For 9 crystals of four elements, the formation energy, mean nearest-neighbour distance and band gap were calculated with PBE in Quantum ESPRESSO. The results are given below. The mean atomic mass is computed from the formula and is not an output of the calculations.

| crystal | structure | formation energy (eV/atom) | mean nearest-neighbour distance (Å) | band gap (eV) | mean atomic mass (u) |
|---|---|---|---|---|---|
| CaIn2SbP | P6_3mc | -0.479 | 2.827 | 0.00 | 84.49 |
| Cs2Zn2Br3Cl3 | P-6m2 | -1.435 | 2.805 | 3.51 | 74.26 |
| CoPtRuSi6 | Imm2 | -0.406 | 2.361 | 0.00 | 58.18 |
| Ba3SrZr4O12 | Pm | -3.284 | 2.240 | 3.34 | 52.82 |
| CdRh2GePb2 | Fmm2 | -0.072 | 2.769 | 0.00 | 134.21 |
| HfVMoC2 | R3m | -0.492 | 2.133 | 0.00 | 69.88 |
| KNbSO2 | P4mm | -1.990 | 2.206 | 1.65 | 39.21 |
| ScZrTaV | Pmm2 | 0.263 | 2.875 | 0.00 | 92.02 |
| BaNi2AsP | Cmme | -0.720 | 2.498 | 0.00 | 72.12 |

Ranked by mean nearest-neighbour distance, the crystals largely follow the same ranking in mean atomic mass, but the match is not exact. Compare CaIn2SbP and CdRh2GePb2: the mean nearest-neighbour distance is 2.827 Å for CaIn2SbP and 2.769 Å for CdRh2GePb2, so CaIn2SbP has the larger mean nearest-neighbour distance. Its mean atomic mass is nevertheless lower, at 84.49 u against 134.21 u. ScZrTaV shows the largest mean nearest-neighbour distance in the table (2.875 Å). The smallest mean nearest-neighbour distance belongs to HfVMoC2 (2.133 Å).